Calculated electronic permittivity and minimum direct gap of crystals of space group Amm2 that contain oxygen

The electronic permittivity and minimum direct gap given here for 19 crystals of space group Amm2 that contain oxygen are calculated values (PBEsol, VASP).

```
crystal    electronic relative permittivity  minimum direct gap (eV)
HfGeO4                                2.405                      4.5
Li4TaAlO6                             3.347                      3.6
RbNbO3                                5.383                      2.9
Sr2HfTiO6                             4.920                      3.0
CaZr2PbO6                             5.380                      3.3
TiSnO3                                7.685                      1.9
NbPb2BiO6                             6.162                      1.7
KNbO3                                 5.585                      2.8
Zr2HfTiO8                             6.082                      2.9
SrCaTi2O6                             5.947                      2.4
TiGeO3                                6.840                      2.3
Li2TaNbO6                             3.359                      3.4
LiNbO3                                4.926                      3.3
NaNbO3                                5.350                      2.9
CsNbO3                                3.932                      4.2
HfTiGe2O6                             6.033                      2.4
ZnSiO3                                2.904                      2.8
KLaTi2O6                              6.424                      2.0
ScTaPb2O6                             6.248                      2.7
```

Crystals with a larger minimum direct gap tend to have a lower electronic permittivity, although not without exception. Compared with ZnSiO3, CaZr2PbO6 has a larger minimum direct gap (3.3 eV against 2.8 eV) and nevertheless a higher electronic permittivity (5.380 against 2.904). In the series LiNbO3 4.926, NaNbO3 5.350, KNbO3 5.585, RbNbO3 5.383, CsNbO3 3.932, one element is replaced by the next member down its group, and the electronic permittivity does not change monotonically. The 7 crystals that contain titanium have a mean electronic permittivity of 6.276, compared with 4.582 for the others.